Band gaps of crystals of space group P-4m2: calculated values

The band gaps of 8 crystals of space group P-4m2 were obtained from PBE0 calculations performed with VASP and are collected in the table. Structural relaxation had been performed with r2SCAN before the calculations reported here. The mean atomic mass is not a result of the calculations but follows directly from the chemical formula.

<table>
<tr><th>crystal</th><th>band gap (eV)</th><th>mean atomic mass (u)</th></tr>
<tr><td>Hf3TiO8</td><td>4.6</td><td>59</td></tr>
<tr><td>GaIn5N6</td><td>1.4</td><td>61</td></tr>
<tr><td>Ga2AsP</td><td>2.6</td><td>61</td></tr>
<tr><td>ZrTiCo2As2</td><td>2.5</td><td>68</td></tr>
<tr><td>GaIn5P6</td><td>2.2</td><td>69</td></tr>
<tr><td>Ga2SbAs</td><td>1.3</td><td>84</td></tr>
<tr><td>GaIn5As6</td><td>1.1</td><td>91</td></tr>
<tr><td>GaIn5Sb6</td><td>0.9</td><td>115</td></tr>
</table>

The band gap ranges from 0.9 eV for GaIn5Sb6 to 4.6 eV for Hf3TiO8. Crystals with a higher mean atomic mass tend to have a smaller band gap. ZrTiCo2As2 goes against this: its mean atomic mass is higher than that of GaIn5N6 (68 u against 61 u), yet its band gap is larger (2.5 eV against 1.4 eV). The series GaIn5N6 1.4 eV, GaIn5P6 2.2 eV, GaIn5As6 1.1 eV, GaIn5Sb6 0.9 eV, where one element is successively replaced by the one below it in the same group, shows no steady trend in the band gap.